The table below lists the maximum shift of a host atom, maximum gap near the Fermi level and outward shift of the neighbours of 11 arsenic vacancies, calculated with PBEsol in GPAW 26.7.0.

```
crystal      crystal structure                                                                  defect  max. shift of a host atom (Å)  max. gap near the Fermi level (eV)  mean outward shift of neighbours (Å)
Al2In4SbAs5                 Cm                              As vacancy (site 4 of 5), cell of 35 atoms                          0.491                                0.33                                 -0.25
Ga3AlAs4                  Amm2                    As vacancy (next to 2 Al and 2 Ga), cell of 31 atoms                          0.370                                0.32                                 -0.28
InAs               zinc blende                                            As vacancy, cell of 31 atoms                          0.311                                0.34                                 -0.31
GaAs               zinc blende                                            As vacancy, cell of 31 atoms                          0.267                                0.42                                 -0.27
AlInAs2                  P-4m2   As vacancy, +2.4% biaxial strain in the (001) plane, cell of 31 atoms                          0.549                                0.84                                 -0.16
BeSiAs2                  I-42d                                            As vacancy, cell of 31 atoms                          0.345                                0.27                                  0.02
GaAlAs2                    R3m                    As vacancy (next to 1 Al and 3 Ga), cell of 27 atoms                          0.305                                0.76                                 -0.28
GaAl3As4                  Amm2                             As vacancy (next to 4 Al), cell of 31 atoms                          0.398                                0.52                                 -0.29
Al2AsP                     R3m  As vacancy, +1.2% biaxial strain in the (0001) plane, cell of 51 atoms                          0.356                                1.10                                 -0.27
AlGa4As5                   I-4                             As vacancy (next to 4 Ga), cell of 39 atoms                          0.286                                0.60                                 -0.28
Ga3In4As7                   C2                    As vacancy (next to 2 Ga and 2 In), cell of 27 atoms                          0.871                                0.40                                 -0.23
```

Of the crystals listed, the As vacancy in Al2AsP has the largest maximum gap near the Fermi level (1.10 eV) and the As vacancy in BeSiAs2 the smallest (0.27 eV). Sorting by maximum gap near the Fermi level does not bring the outward shift of the neighbours into any recognisable order. For the 7 entries that contain aluminium, the mean maximum gap near the Fermi level comes to 0.64 eV. For all other entries it is 0.36 eV.